Crystals that contain beryllium: band gap, density of states near the Fermi level and mean nearest-neighbour distance

The table below lists the band gap, density of states near the Fermi level and mean nearest-neighbour distance of 13 crystals that contain beryllium, all calculated with PBEsol in Quantum ESPRESSO.

| crystal | structure | band gap (eV) | DOS within 0.2 eV of the Fermi level (states/eV per atom) | mean nearest-neighbour distance (Å) |
|---|---|---|---|---|
| BeAlB | half-Heusler | 0.000 | 0.04 | 2.1398 |
| Be2Si | antifluorite | 0.000 | 0.14 | 2.2764 |
| Be5Pd | F-43m | 0.000 | 0.14 | 2.2239 |
| Be3Sb2 | P-3m1 | 0.000 | 0.20 | 2.4457 |
| BeTe4S | I-4 | 0.000 | 0.21 | 2.4677 |
| ScBe5 | P6/mmm | 0.000 | 0.26 | 2.2520 |
| BeTe | rock salt | 0.000 | 0.31 | 2.6521 |
| ZrBeB | P-6m2 | 0.000 | 0.38 | 2.1766 |
| BeCo2Si | Heusler | 0.000 | 0.38 | 2.2976 |
| MnBe2Co | Heusler | 0.000 | 0.41 | 2.2724 |
| Be5Co | F-43m | 0.000 | 0.46 | 2.1422 |
| Ta2Be | I4/mcm | 0.000 | 0.70 | 2.5075 |
| BeCo | CsCl type | 0.000 | 0.90 | 2.2207 |

The mean nearest-neighbour distance is largest for BeTe, at 2.6521 Å, and smallest for BeAlB, at 2.1398 Å. The density of states near the Fermi level and the mean nearest-neighbour distance do not appear to be related in any clear way for these crystals.